## Values of electron affinity, band gap and ionisation energy calculated for films with (11-20) faces that contain selenium

For 8 films with (11-20) faces that contain selenium, the electron affinity, band gap and ionisation energy given below were calculated with PBEsol in SIESTA 5.4.2. Structural relaxation preceded these calculations and used PBE.

```
crystal            crystal structure   film  electron affinity (eV)  band gap (eV)  ionisation energy (eV)
Zn4CdSeS4(11-20)                 R3m  5.9 Å                    3.67           2.40                     6.1
Mg2SeS(11-20)                   P3m1  4.1 Å                    2.98           3.04                     6.0
ZnCdSeS(11-20)                  P3m1  8.2 Å                    4.01           1.96                     6.0
Mg4TeSe3(11-20)                  R3m  6.5 Å                    3.16           2.39                     5.6
Ge2SnTe2Se(11-20)               P3m1  4.2 Å                    3.95           0.87                     4.8
GeSn2Te2Se(11-20)               P3m1  4.3 Å                    3.81           0.97                     4.8
Pb3Se2S(11-20)                 P-3m1  4.3 Å                    3.11           1.65                     4.8
SnPb4Se3S2(11-20)               R-3m  4.3 Å                    3.15           1.44                     4.6
```

At the top of the band gap scale stands Mg2SeS(11-20) with 3.04 eV, at the bottom Ge2SnTe2Se(11-20) with 0.87 eV. Crystals with a higher ionisation energy tend to have a larger band gap as well. One departure from this trend concerns Ge2SnTe2Se(11-20) and SnPb4Se3S2(11-20). Although the ionisation energy of Ge2SnTe2Se(11-20) is higher (4.8 eV versus 4.6 eV), its band gap is smaller (0.87 eV versus 1.44 eV).